# Point defects in crystals that contain oxygen, change in volume per atom and distance to the site's neighbours

This table holds calculated change in volume per atom and distance to the site's neighbours for 13 point defects in crystals that contain oxygen. The method was MACE-MPA-0, and the program was MACE.

| crystal | crystal structure | defect | change in volume (%) | mean distance to neighbours (Å) |
|---|---|---|---|---|
| Sr2ZrSnO6 | I4/m | K-doped, cell of 30 atoms | 0.815 | 2.8643 |
| BaZrO3 | cubic perovskite | 4.17% N | 0.292 | 2.1061 |
| SrHfO3 | cubic perovskite | Ti-doped, cell of 40 atoms | -1.655 | 2.0013 |
| Sr2TiO4 | I4/mmm | 12.5% Se | 30.090 | 3.0967 |
| KTaO3 | cubic perovskite | 25% Ba | 2.227 | 2.8548 |
| Mg4ZnO5 | Immm | F-doped, cell of 50 atoms | 1.233 | 2.2755 |
| ScGa2InO6 | R3 | 12.5% Sn | 1.763 | 2.1074 |
| NaLiNb2O6 | R3 | Mo-doped, cell of 40 atoms | -0.396 | 1.8421 |
| ZnSnO3 | C2/m | 8.33% N | 0.362 | 2.0325 |
| BaCaW2O8 | I-4 | Cl-doped, cell of 24 atoms | 4.588 | 2.4726 |
| HfO2 | P2_1/c | 12.5% Ta | -0.942 | 2.0915 |
| BaAl5O9 | P6_3/mmc | S-doped, cell of 30 atoms | 3.991 | 2.2250 |
| BaSrTa2O6 | P4/mmm | 4.17% N | 0.033 | 2.0136 |

The change in volume per atom is largest for Sr2TiO4 with 12.5% Se and smallest for Ti-doped SrHfO3. A larger distance to the site's neighbours tends to go with a larger change in volume per atom, though not without exceptions. The tendency fails for K-doped Sr2ZrSnO6 and S-doped BaAl5O9: distance to the site's neighbours 2.8643 Å against 2.2250 Å, change in volume per atom 0.815 % against 3.991 %. The crystal with the larger distance to the site's neighbours, K-doped Sr2ZrSnO6, has the smaller change in volume per atom.